### Crystals that contain sodium: calculated band gaps

Calculated values of the band gaps are reported for 10 crystals that contain sodium. VASP was used throughout, with r2SCAN as the method. The values of the mean atomic mass follow from the formula of each crystal and are not computed quantities.

```
crystal                     band gap (eV)  mean atomic mass (u)
Na2BrF (R-3m)                        3.83                 36.22
NaI (I4_1/amd)                       3.64                 74.95
BaNaBr3 (cubic perovskite)           3.64                 80.01
Na3SbO3 (I-43m)                      3.41                 34.10
Na3OF (Pm-3m)                        2.43                 20.79
NaPbF3 (cubic perovskite)            2.37                 57.44
NaH (CsCl type)                      1.60                 12.00
NaCdBr3 (cubic perovskite)           1.49                 75.02
NaGeBr3 (cubic perovskite)           0.54                 67.07
NaCu (CsCl type)                     0.00                 43.27
```

The largest band gap in the table is found for Na2BrF (3.83 eV), and the smallest for NaCu (0.00 eV). When the mean atomic mass is compared with the band gap, no clear pattern emerges.